Listed below are the calculated ionisation energy and electron affinity of 6 films that contain nitrogen. The calculations were done with PBE0 in the unnamed plane-wave code. The geometries entering these calculations come from a prior relaxation with PBE.

| crystal | crystal structure | film | ionisation energy (eV) | electron affinity (eV) |
|---|---|---|---|---|
| YSc2N3(010) | C2/m | 14.8 Å | 3.61 | 1.8 |
| ScN(001) | rock salt | 6.8 Å | 4.40 | 2.5 |
| Y2ScInN4(100) | I4/mmm | 7.2 Å | 4.32 | 2.5 |
| YScInN3(100) | Imm2 | 10.0 Å | 4.60 | 3.1 |
| ScAl3Ga2N6(010) | C2/m | 13.4 Å | 5.89 | 3.7 |
| In4P3N(11-20) | R3m | 10.2 Å | 5.93 | 4.2 |

Looking down the table, one sees that the ionisation energy mostly follows the electron affinity: crystals with a larger electron affinity usually have a higher ionisation energy. Of all entries, In4P3N(11-20) shows the largest electron affinity, at 4.2 eV, while YSc2N3(010) shows the smallest electron affinity, at 1.8 eV. For the 3 crystals that contain yttrium, the mean electron affinity comes to 2.5 eV. The other crystals give a mean of 3.5 eV.